### Table of formation energy, effective electron mass, band gap and effective hole mass for crystals of space group Fdd2

The table below lists the formation energy, effective electron mass, band gap and effective hole mass of 9 crystals of space group Fdd2, which I calculated with PBEsol in VASP 6.6.1.

```
crystal,formation energy (eV/atom),electron mass (mₑ),band gap (eV),hole mass (mₑ)
Ta2Te2Se9,-0.240,0.739,0.4,0.79
P2Se5,0.129,0.503,0.5,0.83
AlGaInAs3,-0.300,0.038,0.5,0.09
In2O3,-1.547,0.143,0.6,1.03
NaBiTe2,-0.482,0.101,0.6,0.66
Au2GeS3,-0.097,0.369,0.6,0.86
Ta2Te2S9,-0.368,1.165,0.9,1.04
As2Se5,0.014,0.539,1.4,0.94
ZnPCN,0.237,0.808,1.6,1.29
```

Ta2Te2S9 has the largest effective electron mass in the table, at 1.165 mₑ, and AlGaInAs3 the smallest effective electron mass, at 0.038 mₑ. In general, a larger effective hole mass goes with a larger effective electron mass in this set, with some exceptions.

Not every crystal fits. Compared with Ta2Te2Se9, In2O3 has a larger effective hole mass (1.03 mₑ versus 0.79 mₑ) but a smaller effective electron mass (0.143 mₑ versus 0.739 mₑ). The effective hole mass of In2O3, 1.03 mₑ, is close to that of Ta2Te2S9, 1.04 mₑ. Their effective electron masses are not close: 0.143 mₑ for In2O3 and 1.165 mₑ for Ta2Te2S9. Band gaps from PBEsol usually underestimate the measured values.